Calculations with PBE in VASP give the change in volume per atom and distance to the site's neighbours of 16 point defects in crystals that contain zinc, collected in the table below.

```
crystal	crystal structure	defect	change in volume (%)	mean distance to neighbours (Å)
Zn5Se2S3	Cm	6.67% Ga	1.72	2.4967
ZnGeN2	P3m1	O-doped, cell of 36 atoms	1.11	2.0460
LiZnN	half-Heusler	Mg-doped, cell of 48 atoms	2.54	2.1248
Mg5Zn2O7	I4/mmm	10% Ga	2.15	2.1820
ZnSnO3	R3c	In-doped, cell of 40 atoms	0.48	2.1905
Zn2Al5	C2/m	4% Ge	0.62	2.8820
BaSrZn2Ge2	P-6m2	La-doped, cell of 24 atoms	-2.52	3.4602
ZnHg6Te6Se	R3m	16.7% P	-4.98	2.5835
ScZnInO4	R3m	Ti-doped, cell of 28 atoms	-0.78	1.9371
MgZnTe2	P-4m2	I-doped, cell of 32 atoms	2.06	3.0171
ZnHgTeS	R3m	25% As	-3.32	2.4938
MgZn4O5	R3m	Mn-doped, cell of 30 atoms	0.53	2.0407
Zn2Cd2TeS3	P3m1	Cl-doped, cell of 32 atoms	-1.15	2.7463
MgZnSe2	P3m1	Sb-doped, cell of 32 atoms	1.68	2.7633
Zn3TeSeS	P3m1	I-doped, cell of 24 atoms	4.47	2.8657
Ta4Zn5	I4/mmm	6.67% Ag	0.76	2.9263
```

No clear pattern links distance to the site's neighbours and change in volume per atom among these crystals. I-doped Zn3TeSeS tops the list for change in volume per atom with 4.47 %, while ZnHg6Te6Se with 16.7% P comes last with −4.98 %. In distance to the site's neighbours, Zn5Se2S3 with 6.67% Ga and ZnHgTeS with 25% As hardly differ (2.4967 Å and 2.4938 Å), yet the change in volume per atom of Zn5Se2S3 with 6.67% Ga is 1.72 % while that of ZnHgTeS with 25% As is −3.32 %.